This entry collects the lattice parameter c, lattice parameter b and mean nearest-neighbour distance of 7 crystals of space group Pmmm. All values come from r2SCAN+D3(BJ) calculations run in the unnamed plane-wave code.

| crystal | c (Å) | b (Å) | mean nearest-neighbour distance (Å) |
|---|---|---|---|
| Y3Sc4GaN8 | 9.245 | 6.516 | 2.2605 |
| Ti3TaSi4 | 7.542 | 4.308 | 2.5840 |
| Y3Sc4InN8 | 9.341 | 6.581 | 2.3182 |
| Ti3NbSi4 | 7.571 | 4.293 | 2.5866 |
| Y3Sc4AlN8 | 9.196 | 6.512 | 2.2324 |
| HfTi3Si4 | 7.602 | 4.269 | 2.6206 |
| Ti3VSi4 | 7.515 | 4.150 | 2.5574 |

- Crystals with a larger lattice parameter b tend to have a larger lattice parameter c as well, though the trend is not strict.
- Among the crystals that break the pattern are Ti3TaSi4 and HfTi3Si4, where a larger lattice parameter b for Ti3TaSi4 (4.308 Å against 4.269 Å) goes with a smaller lattice parameter c (7.542 Å against 7.602 Å).
- The lattice parameter c ranges from 7.515 Å for Ti3VSi4 to 9.341 Å for Y3Sc4InN8.

Whether every one of these crystals can be synthesised is not something these calculations reveal, and some are known only as hypothetical structures.